The table lists the minimum optical phonon frequency, density and volume per atom of 11 crystals of two elements, calculated with AM05 in SIESTA 5.4.2. The mean atomic mass follows from the formula alone and does not come from the calculations.

```
crystal  structure  min. optical phonon at Γ (cm⁻¹)  density (g/cm³)  mean atomic mass (u)  volume per atom (Å³)
InAs      wurtzite                            40.68              5.5                 94.87                  28.9
AgMo        P4/mmm                           135.62             10.7                101.91                  15.7
In2O         Pn-3m                           -89.98              6.2                 81.88                  22.0
Al2Ru         Fddd                           134.88              6.3                 51.68                  13.7
RuTe2         Pa-3                           100.11              9.0                118.76                  22.0
WMo2     CdI2 type                           178.81             13.4                125.25                  15.5
CoSi2     fluorite                           352.37              5.1                 38.37                  12.5
NaGa4       I4/mmm                            48.80              5.1                 60.38                  19.8
RuSi2     fluorite                           274.23              5.8                 52.41                  14.9
SrAl4       I4/mmm                            73.27              3.0                 39.11                  21.7
ZnO2          Pa-3                           140.81              5.6                 32.46                   9.7
```

- Across the table, the minimum optical phonon frequency spans from -89.98 cm⁻¹ for In2O up to 352.37 cm⁻¹ for CoSi2.
- On the whole, the minimum optical phonon frequency and the volume per atom move in opposite directions, with a higher minimum optical phonon frequency mostly matching a smaller volume per atom.
- A departure from this pattern appears for RuTe2 and NaGa4. The minimum optical phonon frequency is higher for RuTe2 (100.11 cm⁻¹) than for NaGa4 (48.80 cm⁻¹), yet the volume per atom is larger for RuTe2 (22.0 Å³) than for NaGa4 (19.8 Å³).
- A further exception is found for WMo2 relative to Al2Ru. Its minimum optical phonon frequency of 178.81 cm⁻¹ is higher than the value of 134.88 cm⁻¹ for Al2Ru. Its volume per atom, however, is larger, at 15.5 Å³ compared with 13.7 Å³.

The table reports imaginary phonon frequencies with a negative sign. Any such frequency implies that the structure is not stable in this form.